Volume per atom, band gap and effective electron mass of crystals that contain oxygen

Calculated volume per atom, band gap and effective electron mass for 12 crystals that contain oxygen. Method rev-vdW-DF2, program CP2K 2026.2.

```
crystal     structure  volume per atom (Å³)  band gap (eV)  electron mass (mₑ)
Cu2O            Pn-3m                 13.25          0.440               0.944
ZrWO5              Pm                 13.57          0.738               0.644
GeSnO2         P4/nmm                 16.82          1.083               0.313
PbSb2O6         P-31m                 15.54          1.518               0.393
GeSn3O4          C2/m                 18.29          1.679               0.378
TaPb2BiO6        C2/m                 15.44          1.795               0.446
InBrO            Pmmn                 22.05          1.805               0.242
BaSrZrTiO6      F-43m                 13.63          2.306               0.590
ZrHfO4           C2/m                 13.88          4.078               1.083
Zr3HfO8          Amm2                 11.22          4.087               0.838
HfO2         I4_1/amd                 13.75          4.450               0.597
SiO2           I4/mcm                 12.74          4.717               0.461
```

Crystals with a larger volume per atom mostly have a smaller effective electron mass. Exception: ZrHfO4 has the larger volume per atom (13.88 Å³ vs 12.74 Å³ for SiO2), but its effective electron mass is larger (1.083 mₑ vs 0.461 mₑ).